Using PBEsol in VASP 6.6.1, we calculate the band gap, effective electron mass and volume per atom for each of 19 crystals of space group Cm that contain oxygen. The table shows the values.

| crystal | band gap (eV) | electron mass (mₑ) | volume per atom (Å³) |
|---|---|---|---|
| Li7AgO4 | 2.093 | 0.63 | 9.172 |
| ZnCdSi2O6 | 1.391 | 0.30 | 9.625 |
| ZrTiN2O | 1.204 | 1.16 | 10.832 |
| MgZnSiO4 | 2.343 | 0.37 | 11.177 |
| Sc2GaBiO6 | 2.089 | 1.15 | 11.777 |
| Na3TaNb2O9 | 2.115 | 0.50 | 12.338 |
| MgZn6CdO8 | 0.755 | 0.14 | 12.348 |
| Ta4Nb2O15 | 2.780 | 1.79 | 12.769 |
| Sc2SiSnO7 | 3.937 | 0.61 | 12.869 |
| NbVMn2O7 | 0.413 | 1.98 | 12.973 |
| Lu2SiGeO7 | 4.193 | 0.43 | 13.058 |
| Ba3HfTi2O9 | 2.150 | 0.65 | 13.206 |
| CrW3O12 | 1.165 | 0.60 | 13.623 |
| In2GeSnO7 | 1.629 | 0.22 | 13.815 |
| Y2SiSnO7 | 3.696 | 0.51 | 14.233 |
| NbIn2SbO8 | 1.828 | 0.37 | 14.252 |
| Y2ZrSiO7 | 4.641 | 0.49 | 14.475 |
| BaSr3Sn2O8 | 2.819 | 0.40 | 15.200 |
| ZrTi3S4O4 | 1.026 | 1.53 | 19.058 |

For these crystals, the effective electron mass tells us little about the band gap: the two show no clear relation. MgZn6CdO8 gives the smallest effective electron mass we find in this table, 0.14 mₑ, while NbVMn2O7 gives the largest effective electron mass, 1.98 mₑ.

We split the table into the 4 crystals that contain niobium and the others. The mean effective electron mass is 1.16 mₑ for the first group and 0.61 mₑ for the second. Sc2SiSnO7 and CrW3O12 have nearly the same effective electron mass (0.61 mₑ and 0.60 mₑ), but clearly different values of band gap: 3.937 eV and 1.165 eV. These calculations leave open whether every crystal here can be made. Some of them exist only on paper.